## Calculated defect formation energy, maximum shift of a host atom and outward shift of the neighbours of point defects in crystals that contain indium

For 7 point defects in crystals that contain indium I computed defect formation energy, maximum shift of a host atom and outward shift of the neighbours at the MACE-MPA-0 level in MACE. The table gives the values.

| crystal | crystal structure | defect | defect formation energy (eV) | max. shift of a host atom (Å) | mean outward shift of neighbours (Å) |
|---|---|---|---|---|---|
| AlGaIn2O6 | Cm | O vacancy (next to 1 Al and 2 Ga), cell of 29 atoms | 4.6 | 0.281 | -0.049 |
| AlGa3In2P6 | Cm | In vacancy (site 2 of 2), cell of 23 atoms | 2.8 | 0.234 | -0.205 |
| GaIn2As2P | Cm | Ga vacancy (next to 4 As), cell of 23 atoms | 2.3 | 0.344 | -0.228 |
| ScGaIn4N6 | C2/m | N vacancy (next to 1 Ga, 3 In and 2 Sc), cell of 23 atoms | 1.8 | 0.109 | 0.011 |
| Ga4InN5 | R3m | In-on-Ga antisite (site 3 of 4), cell of 30 atoms | 1.3 | 0.192 | 0.160 |
| GaInBiAs | R3m | As-on-Bi antisite, cell of 28 atoms | -0.5 | 0.194 | -0.186 |
| Al2GaInN4 | Pm | Al-on-In antisite, cell of 32 atoms | -3.5 | 0.206 | -0.201 |

On the whole, a larger maximum shift of a host atom goes with a smaller outward shift of the neighbours in this table. This does not hold for the O vacancy in AlGaIn2O6 and the Al-on-In antisite in Al2GaInN4. Although the O vacancy in AlGaIn2O6 has the larger maximum shift of a host atom (0.281 Å against 0.206 Å), its outward shift of the neighbours of -0.049 Å is larger than that of the Al-on-In antisite in Al2GaInN4, -0.201 Å. I treat the defects as neutral and give their energies for exchange of atoms with the pure elements.